## Density of states near the Fermi level and work function of selected single layers

Here are density of states near the Fermi level and work function of 9 single layers. Every number comes from an MS2 calculation in GPAW. Structures were not relaxed at this level but taken from a PBEsol relaxation.

```
crystal     DOS within 0.2 eV of the Fermi level (states/eV per atom)  work function (eV)
ZrHfTe2Se2                                                        0.2                4.92
HfNbS4                                                            0.4                5.47
HfNbSe4                                                           0.4                5.12
CuBr2                                                             1.1                6.00
Mo2GeO2                                                           0.9                4.66
FeS                                                               0.5                4.87
NbS2                                                              0.8                6.17
HfNbTe4                                                           0.5                4.68
NiO                                                               0.5                4.44
```

- The largest work function in the table belongs to NbS2 (6.17 eV), the smallest to NiO (4.44 eV).
- In this set, work function does not follow density of states near the Fermi level in any clear way.
- Mean work function: 5.50 eV for the 3 crystals that contain sulfur, 4.97 eV for the remaining ones.